A table of crystals that contain gallium: effective hole mass, formation energy and band gap

The table brings together 14 crystals that contain gallium and their effective hole mass, formation energy and band gap, every figure the result of a calculation with PBEsol, run in VASP.

```
crystal,structure,hole mass (mₑ),formation energy (eV/atom),band gap (eV)
YSc3Ga3In2N9,P31m,0.85,-0.8949,1.79
Ga4Br7,R-3m,1.99,-0.7704,1.80
Sc2Zn2GaInO8,Cm,2.01,-2.2541,1.75
ScGaIn4N6,Cm,0.41,-0.4001,0.94
Al2Ga4As5P,Cm,0.15,-0.3656,0.93
AlGa4AsP4,Cm,0.21,-0.4134,1.39
Sc5GaN6,Amm2,0.36,-1.6562,0.66
ScGa5N6,P3m1,0.56,-0.7781,2.03
AlGaIn2P4,P-42m,0.21,-0.3276,1.19
Sc2AlGaN4,Pmmm,0.28,-1.3035,0.47
Y2AlGaO6,R-3,1.06,-3.1124,4.96
Ga3In2BN6,P3m1,0.37,-0.2343,0.65
Ga5InAs3P3,Cm,0.15,-0.3016,0.64
Al4Ga2Sb3As3,Pm,0.13,-0.2108,0.39
```

For effective hole mass, Sc2Zn2GaInO8 sits at the upper end of the table with 2.01 mₑ and Al4Ga2Sb3As3 at the lower end with 0.13 mₑ. The effective hole mass and the band gap move together for most of these crystals, a larger effective hole mass generally coming with a larger band gap.

The comparison of Sc2AlGaN4 with Al2Ga4As5P goes against the trend. With 0.28 mₑ to 0.15 mₑ, Sc2AlGaN4 has the larger effective hole mass, but with 0.47 eV to 0.93 eV, its band gap is the smaller of the two. Among the 4 crystals that contain arsenic, the mean effective hole mass comes to 0.16 mₑ, whereas the other crystals average 0.81 mₑ. Band gaps calculated with PBEsol are usually smaller than measured ones.